Point defects in crystals that contain nitrogen and their maximum shift of a host atom and outward shift of the neighbours

We calculated the maximum shift of a host atom and outward shift of the neighbours of 13 point defects in crystals that contain nitrogen at the MACE-MPA-0 level with MACE. The values are listed in the table below.

| crystal | crystal structure | defect | max. shift of a host atom (Å) | mean outward shift of neighbours (Å) |
|---|---|---|---|---|
| YSc2AlN4 | R3m | Sc vacancy (site 2 of 2), cell of 31 atoms | 0.15 | 0.13 |
| TaVN2 | P-6 | V vacancy (site 3 of 3), cell of 35 atoms | 0.24 | 0.03 |
| Al4PN3 | P3m1 | N vacancy (site 1 of 3), cell of 31 atoms | 0.27 | −0.10 |
| CdSiN2 | R3m | Cd vacancy, cell of 27 atoms | 0.44 | −0.25 |
| Ti6NO | P-31c | O vacancy, cell of 63 atoms | 0.03 | 0.03 |
| Zr3N4 | Fd-3m | N vacancy, cell of 27 atoms | 0.20 | 0.17 |
| HfMoCN | P-6 | Mo-on-Hf antisite (3-fold site), cell of 36 atoms | 0.15 | −0.15 |
| Ge2SnN4 | Imma | Sn-on-Ge antisite (6-fold site), cell of 28 atoms | 0.11 | 0.10 |
| SiGe5N8 | Pm | Si-on-Ge antisite (site 1 of 5), cell of 42 atoms | 0.10 | −0.09 |
| Si3N4 | P6_3/m | N-on-Si antisite, cell of 28 atoms | 0.23 | −0.05 |
| Y2Sc3InN6 | C2/m | In-on-Y antisite, cell of 24 atoms | 0.04 | 0.00 |
| Zn2SiGeN4 | Pc | Zn vacancy (site 1 of 2), cell of 31 atoms | 0.18 | 0.14 |
| Y2ScInN4 | R3m | Sc-on-In antisite, −3.6% biaxial strain in the (0001) plane, cell of 32 atoms | 0.05 | −0.04 |

We find no consistent trend linking the maximum shift of a host atom to the outward shift of the neighbours among the entries listed.